# Maximum atomic spin moment and band gap of crystals of space group P-1: calculated values

I ran PBE calculations in CP2K for 7 crystals of space group P-1, and the table gives their maximum atomic spin moment and band gap. I took the structures from an earlier relaxation with PBEsol.

| crystal | max. spin moment of an atom (μB) | band gap (eV) |
|---|---|---|
| V2CuO6 | 0.7 | 1.69 |
| Na2LiNi3O6 | 0.8 | 0.00 |
| Ta2NiO6 | 1.6 | 1.28 |
| Li2NiW2O8 | 1.6 | 1.27 |
| NaMn3CrO8 | 2.9 | 0.21 |
| NaMnO2 | 3.8 | 1.62 |
| LiMnO2 | 3.9 | 1.25 |

I see no clear connection between the band gap and the maximum atomic spin moment of these crystals. A pair with almost equal band gap is Li2NiW2O8 and LiMnO2, at 1.27 eV and 1.25 eV. Their maximum atomic spin moment differs clearly, at 1.6 μB and 3.9 μB.